**Crystals of space group F-43m: formation energy and net spin moment per atom**

Below are 6 crystals of space group F-43m with their formation energy and net spin moment per atom. The values come from PBE+U calculations in VASP 6.6.1.

```
crystal    formation energy (eV/atom)  net moment per atom (μB)
Li4FeF7                        -3.035                     0.000
MgMnFe4O8                      -1.977                     1.071
FeAg4F7                        -1.671                     0.000
MnZnCo4O8                      -1.546                     0.357
MnZnNi4O8                      -1.306                     0.643
CdFeNi4O8                      -1.188                     0.000
```

In this table the formation energy and the net spin moment per atom show no clear relation. Crystals that contain manganese (3 of them) have an average net spin moment per atom of 0.690 μB, and the others one of 0.000 μB.